**Results for films that contain germanium: density of states near the Fermi level and work function**

For each of 7 films that contain germanium, we calculated the density of states near the Fermi level and work function with PBE, using SIESTA 5.4.2, and the results are collected in the table below. Before these calculations, the structures had been relaxed with another method, LDA.

| crystal | crystal structure | film | DOS within 0.2 eV of the Fermi level (states/eV per atom) | work function (eV) |
|---|---|---|---|---|
| TiGe2(100) | Fddd | 4.9 Å | 0.52 | 4.46 |
| HfGe2(001) | Cmcm | 5.6 Å | 0.47 | 4.05 |
| Ni2SiGe(010) | Pmc2_1 | 16.8 Å | 0.42 | 4.17 |
| NiPdSiGe(010) | Pmn2_1 | 16.6 Å | 0.39 | 4.59 |
| Si2Ge5C(11-20) | P3m1 | 5.6 Å | 0.29 | 4.59 |
| TaGeC2(10-10) | P6_3mc | 14.1 Å | 0.23 | 4.50 |
| CaGe(001) | Cmcm | 15.7 Å | 0.22 | 2.91 |

At one end of the range is TiGe2(100), whose density of states near the Fermi level is highest in the table at 0.52 states/eV per atom, and at the other end is CaGe(001), whose density of states near the Fermi level is lowest, at 0.22 states/eV per atom. We looked for a connection between density of states near the Fermi level and work function in these data but found none that is clear.